For 11 crystals of two elements, the mean nearest-neighbour distance, elastic constant C12 and elastic constant C13 were calculated with PET-OMat-S using UPET 0.3.1, and the results are given in the table.

\begin{tabular}{lrrrr}
\hline
crystal & structure & mean nearest-neighbour distance (Å) & C12 (GPa) & C13 (GPa) \\
\hline
Si3C & P3m1 & 2.034 & 45.58 & 86 \\
PdO & P4\_2/mmc & 2.050 & 90.61 & 140 \\
Ga2Co & P4/mmm & 2.506 & 59.75 & 82 \\
ThNi2 & P6/mmm & 2.591 & 141.23 & 84 \\
Nb2Cu & P4/mmm & 2.611 & 116.07 & 132 \\
MnRu3 & R-3m & 2.621 & 193.16 & 112 \\
PdRu & P4/mmm & 2.709 & 147.40 & 164 \\
Mn4Pt5 & I4/mmm & 2.725 & 111.73 & 116 \\
Al3Ag & I4/mmm & 2.882 & 74.00 & 62 \\
HgTe & wurtzite & 2.886 & 26.16 & 18 \\
Hf4Sn3 & P6/mmm & 2.887 & 86.25 & 70 \\
\hline
\end{tabular}

The highest elastic constant C12 in the table is found for MnRu3 (193.16 GPa), and the lowest elastic constant C12 for HgTe (26.16 GPa). A broad positive relation between elastic constant C13 and elastic constant C12 is seen: the crystals with a higher elastic constant C13 mostly show a higher elastic constant C12. One deviation is seen for Si3C compared with Hf4Sn3: the elastic constant C13 is higher for Si3C (86 GPa) than for Hf4Sn3 (70 GPa), whereas the elastic constant C12 of Si3C (45.58 GPa) is lower than that of Hf4Sn3 (86.25 GPa). A further exception is given by PdO and ThNi2: PdO has the higher elastic constant C13 (140 GPa against 84 GPa), yet its elastic constant C12 of 90.61 GPa is lower than that of ThNi2 (141.23 GPa).